# Bulk modulus and Young's modulus of crystals that contain nickel

For 13 crystals that contain nickel, the bulk modulus and Young's modulus were calculated with PBE using SIESTA, and the results are given below.

| crystal | bulk modulus (GPa) | Young's modulus (GPa) |
|---|---|---|
| TaNiSi (half-Heusler) | 192 | 196.40 |
| Ni5Si3 (Cmmm) | 202 | 196.72 |
| ZrNiSn (half-Heusler) | 126 | 185.02 |
| NbNiSi (half-Heusler) | 183 | 194.07 |
| ZnNi (CsCl type) | 178 | 132.51 |
| InNiAu2 (Pmmm) | 142 | 98.57 |
| NiO (R-3m) | 187 | 191.36 |
| VNiF (R3m) | 82 | 70.66 |
| NiPtW2 (Pmmm) | 290 | 262.42 |
| AlNi (CsCl type) | 169 | 199.94 |
| NiCu2AuSn4 (P3m1) | 89 | 91.84 |
| NiS (NiAs type) | 137 | 65.28 |
| Li2NiH4 (I4/mmm) | 31 | 37.39 |

NiPtW2 had the highest bulk modulus in the table (290 GPa), and Li2NiH4 had the lowest bulk modulus (31 GPa). As a tendency, the Young's modulus was higher for crystals with a higher bulk modulus. Against this tendency, the Young's modulus of NiO (191.36 GPa) was lower than that of AlNi (199.94 GPa), even though its bulk modulus was higher (187 GPa against 169 GPa). The comparison of InNiAu2 with ZrNiSn gave another exception. InNiAu2 had the higher bulk modulus, at 142 GPa against 126 GPa, and yet its Young's modulus was lower, at 98.57 GPa against 185.02 GPa.